This entry covers 21 crystals of four elements. Their elastic constants C13 come from MACE-MPA-0+D3(BJ) calculations run in MACE. The column for the mean atomic mass is taken from the formula rather than from the calculations.

```
crystal      structure  mean atomic mass (u)  C13 (GPa)
NbAu3Te3Se         R3m                   143      22.08
Cd3Hg2SeS4         R3m                    95      39.50
Al2HgSiO6        P-3m1                    38      61.32
LiMg2AlSe4       I-42m                    50      40.60
LaYAl2O6        P4/mmm                    38     122.97
Ga4CdSb4S          R3m                    91      30.43
Cd4Hg2SeS5        P3m1                    91      39.19
LaScAl2O6           R3                    33      90.92
GePbAsP            R3m                    96       6.63
HfZnAl2O6        P-3m1                    39      62.54
ErYV2O8            I-4                    41      97.46
AlInAg2O4        P-6m2                    53      74.33
MgHf2ZnO6           R3                    54      91.51
AgBiAsI            R3m                   130      31.63
MgZn3CdTe5         R3m                    97      30.90
TaNbAg2O6          R-3                    59     136.35
Y2AlGaO6           R-3                    37      96.17
Zn3Cd2Se2S3        R3m                    68      41.47
Ga2In2Te3S         R3m                    98      11.39
Al4SbAs2P         P3m1                    51      55.86
Ca2TaGaN4         P4mm                    48      72.60
```

The mean atomic mass mostly falls as the elastic constant C13 rises. TaNbAg2O6 and Al2HgSiO6 go against this: TaNbAg2O6 has an elastic constant C13 of 136.35 GPa and Al2HgSiO6 one of 61.32 GPa, but the mean atomic mass is 59 u for TaNbAg2O6 and 38 u for Al2HgSiO6, so that of TaNbAg2O6 is higher. The highest elastic constant C13 belongs to TaNbAg2O6, and the lowest to GePbAsP.